A computational survey of transverse speed of sound, bulk modulus and mean nearest-neighbour distance in crystals that contain sulfur

I calculated the transverse speed of sound, bulk modulus and mean nearest-neighbour distance of 9 crystals that contain sulfur with PET-MAD-S 1.6 in UPET and list the results in the table below. The mean atomic mass in the table is not a result of the calculations but follows directly from each formula.

```json
[
  {"crystal": "Cu3SbS4", "structure": "Amm2", "transverse speed of sound (km/s)": 2.112, "bulk modulus (GPa)": 72.1, "mean nearest-neighbour distance (Å)": 2.30, "mean atomic mass (u)": 55.08},
  {"crystal": "Be6Te5S", "structure": "Cm", "transverse speed of sound (km/s)": 3.005, "bulk modulus (GPa)": 60.9, "mean nearest-neighbour distance (Å)": 2.31, "mean atomic mass (u)": 60.34},
  {"crystal": "InTlAg2S4", "structure": "I-4", "transverse speed of sound (km/s)": 1.445, "bulk modulus (GPa)": 53.4, "mean nearest-neighbour distance (Å)": 2.51, "mean atomic mass (u)": 82.90},
  {"crystal": "Hg4SeS3", "structure": "Pmm2", "transverse speed of sound (km/s)": 1.295, "bulk modulus (GPa)": 51.7, "mean nearest-neighbour distance (Å)": 2.58, "mean atomic mass (u)": 122.19},
  {"crystal": "SrZr2PbS6", "structure": "Pmm2", "transverse speed of sound (km/s)": 2.101, "bulk modulus (GPa)": 49.7, "mean nearest-neighbour distance (Å)": 2.56, "mean atomic mass (u)": 66.96},
  {"crystal": "Cu2SeC2SN2", "structure": "Pm", "transverse speed of sound (km/s)": 2.194, "bulk modulus (GPa)": 49.1, "mean nearest-neighbour distance (Å)": 1.49, "mean atomic mass (u)": 36.27},
  {"crystal": "ZnPbS2", "structure": "R3m", "transverse speed of sound (km/s)": 1.826, "bulk modulus (GPa)": 43.5, "mean nearest-neighbour distance (Å)": 2.50, "mean atomic mass (u)": 84.17},
  {"crystal": "GeS2", "structure": "P3_121", "transverse speed of sound (km/s)": 2.038, "bulk modulus (GPa)": 31.5, "mean nearest-neighbour distance (Å)": 2.23, "mean atomic mass (u)": 45.58},
  {"crystal": "Ga4Te2SeS3", "structure": "Cm", "transverse speed of sound (km/s)": 2.178, "bulk modulus (GPa)": 29.2, "mean nearest-neighbour distance (Å)": 2.37, "mean atomic mass (u)": 70.92}
]
```

Be6Te5S shows the highest transverse speed of sound in the table, 3.005 km/s, while Hg4SeS3 shows the lowest, 1.295 km/s. A higher transverse speed of sound mostly goes along with a lower mean atomic mass in this set. An exception: Ga4Te2SeS3 has a higher transverse speed of sound than GeS2 (2.178 km/s against 2.038 km/s), yet its mean atomic mass of 70.92 u is higher than the 45.58 u of GeS2. Cu2SeC2SN2 and Ga4Te2SeS3 have nearly the same transverse speed of sound (2.194 km/s and 2.178 km/s) but clearly different mean atomic masses (36.27 u and 70.92 u).